**Crystals that contain indium: calculated mean nearest-neighbour distance and product of resistivity and mean free path**

In the table below are the mean nearest-neighbour distance and product of resistivity and mean free path of 8 crystals that contain indium. These values were not taken from elsewhere but calculated by us with PBEsol in the unnamed plane-wave code.

| crystal | structure | mean nearest-neighbour distance (Å) | resistivity × mean free path (×10⁻¹⁶ Ω m²) |
|---|---|---|---|
| BaMgIn3 | I-4m2 | 3.0398 | 23.62 |
| TiIn2Ag | P3m1 | 2.9092 | 20.88 |
| Ta3In | P4/mmm | 2.8504 | 17.17 |
| YInCu2 | Heusler | 2.8312 | 14.23 |
| ScInCu2 | Heusler | 2.7353 | 12.96 |
| InAgAuSb | P3m1 | 2.7928 | 12.77 |
| In2Au2Sn | P-3m1 | 2.8146 | 9.76 |
| InBP2 | R-3m | 2.3639 | 7.49 |

There is a general tendency for the mean nearest-neighbour distance to be larger where the product of resistivity and mean free path is larger, even if not every crystal follows it. Against this trend, ScInCu2 combines a larger product of resistivity and mean free path than In2Au2Sn (12.96 ×10⁻¹⁶ Ω m² versus 9.76 ×10⁻¹⁶ Ω m²) with a mean nearest-neighbour distance that is smaller (2.7353 Å versus 2.8146 Å). Among these crystals, BaMgIn3 has the largest product of resistivity and mean free path, at 23.62 ×10⁻¹⁶ Ω m², while InBP2 has the smallest, at 7.49 ×10⁻¹⁶ Ω m².